## Calculated volume per atom, density of states near the Fermi level and Fermi velocity of crystals that contain indium

Here we collect the volume per atom, density of states near the Fermi level and Fermi velocity of 8 crystals that contain indium. The values come from calculations with vdW-DF-C09, run in SIESTA.

| crystal | volume per atom (Å³) | DOS within 0.2 eV of the Fermi level (states/eV per atom) | mean Fermi velocity (×10⁵ m/s) |
|---|---|---|---|
| Sc3In (Cu3Au type) | 22.223 | 1.8 | 1.809 |
| InPN2 (P3m1) | 13.979 | 0.2 | 4.834 |
| InNi2Sn (Heusler) | 15.392 | 0.3 | 7.941 |
| InSb (R-3m) | 28.190 | 0.6 | 9.747 |
| InAu (Imma) | 20.492 | 0.3 | 10.263 |
| InAg (Imma) | 20.537 | 0.3 | 10.683 |
| InCu (Imma) | 17.363 | 0.3 | 10.828 |
| InSb (P4/mmm) | 28.883 | 0.5 | 10.912 |

The density of states near the Fermi level tends to follow the volume per atom. When the volume per atom is larger, the density of states near the Fermi level is mostly higher. InSb (P4/mmm) and Sc3In break the pattern. The volume per atom is 28.883 Å³ for InSb (P4/mmm) and 22.223 Å³ for Sc3In. The density of states near the Fermi level is 0.5 states/eV per atom for InSb (P4/mmm) and 1.8 states/eV per atom for Sc3In, so that of InSb (P4/mmm) is lower. The density of states near the Fermi level is highest for Sc3In, at 1.8 states/eV per atom. It is lowest for InPN2, at 0.2 states/eV per atom.